Single layers: calculated band gap, effective electron mass and effective hole mass

The table below lists the band gap, effective electron mass and effective hole mass of 12 single layers, all of which were calculated with GLLB-SC in GPAW 26.7.0. As a preliminary step, the crystal structures had been relaxed with PBE+D3(BJ), and these structures were then used unchanged.

| crystal | band gap (eV) | electron mass (mₑ) | hole mass (mₑ) |
|---|---|---|---|
| GaSe | 3.28 | 0.179 | 2.80 |
| WS2 | 2.58 | 0.313 | 0.41 |
| W2SeS3 | 2.47 | 0.363 | 0.43 |
| GeSn3Se4S4 | 1.15 | 0.396 | 0.38 |
| W2Se3S | 2.29 | 0.403 | 0.45 |
| HfS2 | 2.32 | 0.448 | 0.30 |
| MoS2 | 2.42 | 0.453 | 0.56 |
| W2MoTeS5 | 2.36 | 0.455 | 0.53 |
| ZrHf3S8 | 2.29 | 0.458 | 0.30 |
| PtSnSeS3 | 2.08 | 0.525 | 0.57 |
| PtSnS4 | 2.09 | 0.549 | 0.53 |
| TiSn2S6 | 1.43 | 0.818 | 0.38 |

- Crystals with a larger band gap tend to have a smaller effective electron mass, although the trend is not strict.
- An exception to the trend appears when ZrHf3S8 is compared with GeSn3Se4S4. The band gap of ZrHf3S8, 2.29 eV, is larger than that of GeSn3Se4S4, 1.15 eV, and still its effective electron mass is larger, 0.458 mₑ against 0.396 mₑ.
- Another exception is found when W2MoTeS5 is compared with W2Se3S. With 2.36 eV against 2.29 eV, W2MoTeS5 has the larger band gap of the two, yet its effective electron mass is larger, namely 0.455 mₑ as opposed to 0.403 mₑ for W2Se3S.
- At the upper end of the band gap values stands GaSe with 3.28 eV, and at the lower end stands GeSn3Se4S4 with 1.15 eV.